# Summary of computed electron affinity, mean nearest-neighbour distance and band gap for films with (11-20) faces that contain nitrogen

The following table contains the calculated electron affinity, mean nearest-neighbour distance and band gap for 6 films with (11-20) faces that contain nitrogen. All values were obtained with rev-vdW-DF2 in CP2K.

| crystal | crystal structure | film | electron affinity (eV) | mean nearest-neighbour distance (Å) | band gap (eV) |
|---|---|---|---|---|---|
| Al5B5P2N8(11-20) | – | 7 Å, P at the surface | 3.82 | 1.654 | 1.689 |
| InBSbN(11-20) | P3m1 | 3.6 Å | 4.07 | 1.796 | 0.473 |
| Al5B5As2N8(11-20) | – | 7 Å, As at the surface | 3.95 | 1.667 | 1.384 |
| AlGaAsN(11-20) | P3m1 | 3.6 Å | 3.29 | 1.975 | 2.149 |
| Al5B5Sb2N8(11-20) | – | 7 Å, Sb at the surface | 3.94 | 1.689 | 1.042 |
| AlBN2(11-20) | – | 7 Å, N at the surface | 2.73 | 1.599 | 2.420 |

The electron affinity tended to be smaller where the band gap was larger, with some exceptions. The trend was broken by Al5B5As2N8(11-20) and Al5B5Sb2N8(11-20): although the band gap was larger for Al5B5As2N8(11-20) (1.384 eV) than for Al5B5Sb2N8(11-20) (1.042 eV), the electron affinity of Al5B5As2N8(11-20) was larger, at 3.95 eV against 3.94 eV. The electron affinity was largest for InBSbN(11-20) (4.07 eV) and smallest for AlBN2(11-20) (2.73 eV).